### Defect formation energy, outward shift of the neighbours and maximum shift of a host atom across point defects in crystals that contain aluminium

I ran 7 point defects in crystals that contain aluminium through UPET 0.3.1 at the PET-OMat-S level. The table gives their defect formation energy, outward shift of the neighbours and maximum shift of a host atom.

```
crystal	crystal structure	defect	defect formation energy (eV)	mean outward shift of neighbours (Å)	max. shift of a host atom (Å)
Al4CuIr	I422	Ir-on-Cu antisite, cell of 24 atoms	-0.88	0.0	0.12
AlCu3	Cu3Au type	Al-on-Cu antisite (site 2 of 2), cell of 32 atoms	0.73	0.0	0.08
TiAl3	Cmmm	Al-on-Ti antisite, cell of 36 atoms	1.43	0.0	0.09
Al3InSb2As2	Pmm2	In-on-As antisite (next to 2 Al and 2 In), cell of 32 atoms	2.15	0.1	0.23
AlGaSbAs	R3m	As vacancy, cell of 27 atoms	2.81	-0.1	0.76
Li2AlGaTe4	I-4	Al vacancy, cell of 31 atoms	2.88	-0.3	2.98
GaAlP2	P3m1	P vacancy (next to 3 Al and 1 Ga), cell of 35 atoms	3.62	-0.1	0.17
```

The Al-on-Cu antisite in AlCu3 has the smallest maximum shift of a host atom here, 0.08 Å. At the other end is the Al vacancy in Li2AlGaTe4, with 2.98 Å. There is a rough trend. A higher defect formation energy mostly comes with a larger maximum shift of a host atom. Compare the P vacancy in GaAlP2 with the As vacancy in AlGaSbAs. The P vacancy in GaAlP2 has a higher defect formation energy (3.62 eV against 2.81 eV). Its maximum shift of a host atom, though, is smaller: 0.17 Å against 0.76 Å. The mean maximum shift of a host atom is 1.30 Å for the 3 crystals that contain gallium. For all others it is 0.13 Å. The energies are for neutral defects, with atoms exchanged with the pure elements.